Young's modulus and bulk modulus of crystals that contain calcium

This screening covered 10 crystals that contain calcium. Their Young's modulus and bulk modulus were computed with SevenNet-0+D3(BJ) in SevenNet and are collected in the table.

| crystal | structure | Young's modulus (GPa) | bulk modulus (GPa) |
|---|---|---|---|
| SrCaZr2O6 | Cmmm | 219 | 151.72 |
| CaHfTiPbO6 | Pm | 126 | 112.56 |
| Ca3Ga2Cl2O5 | I4/mmm | 98 | 82.84 |
| BaSrCa2F8 | P2/m | 72 | 70.39 |
| Ca2NCl | P-3m1 | 74 | 59.53 |
| Ca2HN | P-3m1 | 77 | 52.78 |
| Ca12Bi2Sb3PO3 | Fmm2 | 55 | 48.01 |
| CaWS4 | I4_1/a | 30 | 38.58 |
| ThCaBr6 | Pmma | 28 | 26.04 |
| CaMgCd2Cl8 | P2_1/m | 26 | 20.24 |

The Young's modulus ranges from 26 GPa for CaMgCd2Cl8 to 219 GPa for SrCaZr2O6. Crystals with a higher Young's modulus tend to have a higher bulk modulus as well, though not without exceptions. The trend has exceptions. Ca2HN has a higher Young's modulus than BaSrCa2F8 (77 GPa against 72 GPa), yet its bulk modulus, 52.78 GPa, is lower than that of BaSrCa2F8, 70.39 GPa. Mean Young's modulus: 124 GPa for the 4 crystals that contain oxygen, 51 GPa for all others.